Below are the elastic constant C44 and volume per atom of 9 crystals of space group P4/nmm that contain nitrogen, all computed with PET-OMat-S using UPET 0.3.1.

```
crystal	C44 (GPa)	volume per atom (Å³)
CaHfN2	33	15.909
HfNbN	96	14.242
TaSN	71	12.932
ScInN2	124	12.300
CrWN	104	10.749
TaSeN	63	14.166
TaRuN	137	12.181
TaNbN	69	13.364
NbMoN	111	12.664
```

Crystals with a larger volume per atom mostly have a lower elastic constant C44. HfNbN goes against this: its volume per atom is larger than that of TaNbN (14.242 Å³ against 13.364 Å³), yet its elastic constant C44 is higher (96 GPa against 69 GPa).